# Crystals that contain yttrium, extinction coefficient at 193 nm and reflectance at 589 nm

The 12 crystals that contain yttrium in the table are listed with their extinction coefficient at 193 nm and reflectance at 589 nm. These were obtained from calculations with PBEsol in VASP.

| crystal | extinction coefficient at 193 nm | reflectance at 589 nm (%) |
|---|---|---|
| LaYAl2O6 (P-3m1) | 0.922 | 12.27 |
| LaLu2YO6 (Pmn2_1) | 1.034 | 14.97 |
| LaLu4Y3O12 (Pm) | 1.075 | 14.73 |
| LuYO3 (Pnma) | 1.134 | 14.46 |
| LuYN2 (P-3m1) | 1.218 | 29.21 |
| LaYO3 (cubic perovskite) | 1.228 | 20.80 |
| YScC3N6 (Cm) | 1.409 | 21.08 |
| YAlO3 (cubic perovskite) | 1.471 | 14.77 |
| Y3AlN (Pm-3m) | 1.617 | 59.18 |
| Lu2YAlN (P4/mmm) | 1.622 | 57.26 |
| YCuS2 (P-4m2) | 1.729 | 32.94 |
| Y2Se3 (P-3m1) | 2.209 | 33.95 |

Crystals with a higher extinction coefficient at 193 nm mostly have a higher reflectance at 589 nm as well. An exception: YAlO3, with a higher extinction coefficient at 193 nm than LuYN2 (1.471 against 1.218), has a reflectance at 589 nm of 14.77 %, which is lower than the 29.21 % of LuYN2. The reflectance at 589 nm ranges from 12.27 % for LaYAl2O6 to 59.18 % for Y3AlN. The 6 crystals that contain oxygen have a mean reflectance at 589 nm of 15.33 %. The others have a mean of 38.94 %.

The calculations leave open whether each of these crystals can be made. Some have so far only been described on paper.